# Computed Fermi velocity and density of states near the Fermi level of selected crystals that contain aluminium

For 8 crystals that contain aluminium, the Fermi velocity and density of states near the Fermi level were calculated with r2SCAN+D4 using VASP. The results are given in the table.

| crystal | structure | mean Fermi velocity (×10⁵ m/s) | DOS within 0.2 eV of the Fermi level (states/eV per atom) |
|---|---|---|---|
| Al3Cu | Cu3Au type | 12.479 | 0.34 |
| AlSb | R-3m | 10.906 | 0.43 |
| Al2Au | antifluorite | 11.264 | 0.29 |
| Al2AsP | R-3m | 6.957 | 0.28 |
| Al3Cu | P4/mmm | 10.578 | 0.28 |
| Al2Cu | antifluorite | 11.887 | 0.27 |
| Al3Cu | C2/m | 11.424 | 0.32 |
| AlAs | rock salt | 7.491 | 0.34 |

AlSb has the highest density of states near the Fermi level of all entries, 0.43 states/eV per atom, while Al2Cu has the lowest density of states near the Fermi level, 0.27 states/eV per atom. The density of states near the Fermi level and the Fermi velocity show no systematic relation here.